# Crystals that contain chromium: density and mean nearest-neighbour distance

Using PBEsol as implemented in CP2K, the density and mean nearest-neighbour distance of 7 crystals that contain chromium were calculated. The results are shown below. The mean atomic mass is included for comparison. It follows from the formula and was not calculated.

| crystal | structure | mean atomic mass (u) | density (g/cm³) | mean nearest-neighbour distance (Å) |
|---|---|---|---|---|
| La2NbCrGe6 | P-3m1 | 85.85 | 7.2 | 2.6489 |
| CrS | NiAs type | 42.03 | 5.1 | 2.3940 |
| VCr5Si2 | P-4m2 | 45.89 | 6.7 | 2.3030 |
| CrMoCN | P3m1 | 43.49 | 8.0 | 2.0671 |
| NbCr2WN2 | P4mm | 68.13 | 10.6 | 2.0458 |
| CrCo2NiB4 | Pm | 33.97 | 7.2 | 1.9566 |
| MgCrO4 | I4_1/amd | 23.38 | 3.4 | 1.7258 |

Where the mean atomic mass is higher, the mean nearest-neighbour distance is mostly larger as well. Not every pair follows the pattern. For NbCr2WN2 and CrS, the mean atomic masses are 68.13 u and 42.03 u, so NbCr2WN2 has the higher mean atomic mass, yet the mean nearest-neighbour distances are 2.0458 Å and 2.3940 Å, and the mean nearest-neighbour distance of NbCr2WN2 is the smaller one.